### Films with (11-20) faces that contain phosphorus, with computed band gap and ionisation energy

The table below lists the band gap and ionisation energy of 18 films with (11-20) faces that contain phosphorus, as calculated with HSE06 in VASP 6.6.1. The crystal structures had been relaxed with PBE before these calculations were made.

```json
[
  {"crystal": "AlP(11-20)", "crystal structure": "wurtzite", "film": "3.9 Å", "band gap (eV)": 3.0, "ionisation energy (eV)": 6.49},
  {"crystal": "GaCuPCl(11-20)", "crystal structure": "R3m", "film": "7.7 Å", "band gap (eV)": 2.9, "ionisation energy (eV)": 6.19},
  {"crystal": "AlIn2P3(11-20)", "crystal structure": "P3m1", "film": "4.1 Å", "band gap (eV)": 2.7, "ionisation energy (eV)": 6.07},
  {"crystal": "In2PN(11-20)", "crystal structure": "P3m1", "film": "3.9 Å", "band gap (eV)": 2.4, "ionisation energy (eV)": 5.93},
  {"crystal": "Al2PN(11-20)", "crystal structure": "P3m1", "film": "7.0 Å", "band gap (eV)": 2.4, "ionisation energy (eV)": 5.81},
  {"crystal": "Al2AsP(11-20)", "crystal structure": "P3m1", "film": "11.9 Å", "band gap (eV)": 2.3, "ionisation energy (eV)": 5.94},
  {"crystal": "AlGaPN(11-20)", "crystal structure": "P3m1", "film": "5.2 Å", "band gap (eV)": 2.1, "ionisation energy (eV)": 5.86},
  {"crystal": "Al4GaP5(11-20)", "crystal structure": "R3m", "film": "7.8 Å", "band gap (eV)": 2.1, "ionisation energy (eV)": 6.17},
  {"crystal": "Al5As3P2(11-20)", "crystal structure": "R3m", "film": "8.0 Å", "band gap (eV)": 1.9, "ionisation energy (eV)": 5.97},
  {"crystal": "In2AsP(11-20)", "crystal structure": "R3m", "film": "8.6 Å", "band gap (eV)": 1.6, "ionisation energy (eV)": 5.45},
  {"crystal": "AlGa2SbP2(11-20)", "crystal structure": "P3m1", "film": "8.1 Å", "band gap (eV)": 1.6, "ionisation energy (eV)": 5.47},
  {"crystal": "Al4AsP3(11-20)", "crystal structure": "R3m", "film": "9.8 Å", "band gap (eV)": 1.6, "ionisation energy (eV)": 6.04},
  {"crystal": "AlInAsP(11-20)", "crystal structure": "R3m", "film": "10.3 Å", "band gap (eV)": 1.5, "ionisation energy (eV)": 5.56},
  {"crystal": "In3SbP2(11-20)", "crystal structure": "P3m1", "film": "6.6 Å", "band gap (eV)": 1.1, "ionisation energy (eV)": 5.40},
  {"crystal": "Al5As2P3(11-20)", "crystal structure": "R3m", "film": "5.9 Å", "band gap (eV)": 1.0, "ionisation energy (eV)": 5.94},
  {"crystal": "K4ZnP2(11-20)", "crystal structure": "R-3m", "film": "5.7 Å", "band gap (eV)": 1.0, "ionisation energy (eV)": 2.33},
  {"crystal": "Al5As4P(11-20)", "crystal structure": "R3m", "film": "6.0 Å", "band gap (eV)": 1.0, "ionisation energy (eV)": 5.86},
  {"crystal": "K4BeAsP(11-20)", "crystal structure": "R3m", "film": "8.5 Å", "band gap (eV)": 0.7, "ionisation energy (eV)": 2.95}
]
```

If the crystals are compared pairwise, the one with the larger band gap mostly also has the higher ionisation energy. The trend does not hold for Al2PN(11-20) and Al4AsP3(11-20): although Al2PN(11-20) has the larger band gap of the two (2.4 eV against 1.6 eV), its ionisation energy of 5.81 eV is lower than the 6.04 eV of Al4AsP3(11-20). A mean ionisation energy of 5.93 eV is obtained for the 12 crystals that contain aluminium, and one of 4.71 eV for the rest.